**Calculated bulk modulus, Young's modulus and density for crystals of three elements**

Below are bulk modulus, Young's modulus and density for 11 crystals of three elements. Every value comes from PBEsol calculations done in the unnamed code.

```
crystal	bulk modulus (GPa)	Young's modulus (GPa)	density (g/cm³)
Ti2CuMo (P4/mmm)	157.2	129.4	7.20
PdIrGe2 (Pmc2_1)	169.4	202.6	11.82
Al4Sb3As (Amm2)	57.1	78.6	4.13
Ni5GeAs (P4/mmm)	198.0	178.8	8.86
LiTiO2 (R-3m)	141.6	221.5	4.08
Ga2BP3 (Cmc2_1)	106.4	177.8	4.02
Sc2Ni3S2 (R-3m)	108.3	131.2	5.39
Cd2TeSe (P2)	37.2	44.2	6.55
NbGaN2 (P3m1)	191.1	164.3	6.40
Ti3NbGe2 (I4mm)	152.5	167.4	6.67
Nb2W2C3 (I4/mmm)	305.9	440.1	11.88
```

There is a general tendency for a higher density to come with a higher bulk modulus. Not every pair follows the tendency. The density of Cd2TeSe is higher than that of LiTiO2 (6.55 g/cm³ versus 4.08 g/cm³), while its bulk modulus of 37.2 GPa is lower than the 141.6 GPa of LiTiO2.

Also off the trend are Ti2CuMo and NbGaN2. The density of Ti2CuMo is higher (7.20 g/cm³ against 6.40 g/cm³), while its bulk modulus is lower than that of NbGaN2 (157.2 GPa against 191.1 GPa). Although PdIrGe2 and Nb2W2C3 hardly differ in density (11.82 g/cm³ versus 11.88 g/cm³), their bulk modulus values, 169.4 GPa and 305.9 GPa, are clearly different.